Computed elastic constant C12, volume per atom and minimum optical phonon frequency of crystals that contain nitrogen

Each row is one of 7 crystals that contain nitrogen. The columns hold elastic constant C12, volume per atom and minimum optical phonon frequency. The values come from PET-OMAD-S calculations run in UPET.

```
crystal    structure  C12 (GPa)  volume per atom (Å³)  min. optical phonon at Γ (cm⁻¹)
NbW2CN2         P3m1        206                  10.4                              103
TlAu3IN         P3m1         42                  26.4                               24
Sc4AlN5         R-3m        104                  10.6                              127
ScAl2GaN4      P-42m        140                  11.6                              202
YGaIn2N4      I4/mmm         91                  12.4                             -222
Si5CN8         F-43m        186                   7.7                              262
TaNbN2        P4/mmm        336                  10.5                             -273
```

The volume per atom ranges from 7.7 Å³ for Si5CN8 to 26.4 Å³ for TlAu3IN. A larger volume per atom tends to go with a lower elastic constant C12. Compare TaNbN2 with Si5CN8. The volume per atom of TaNbN2, 10.5 Å³, is larger than the 7.7 Å³ of Si5CN8. The elastic constant C12 of TaNbN2, 336 GPa, is higher than the 186 GPa of Si5CN8. This goes against the tendency. Compare Sc4AlN5 with TaNbN2. Their volumes per atom nearly match, at 10.6 Å³ and 10.5 Å³. Their elastic constants C12 do not, at 104 GPa and 336 GPa.

Phonon frequencies below zero in this table are imaginary frequencies written as negative numbers. Such a frequency shows that the structure is not stable as given.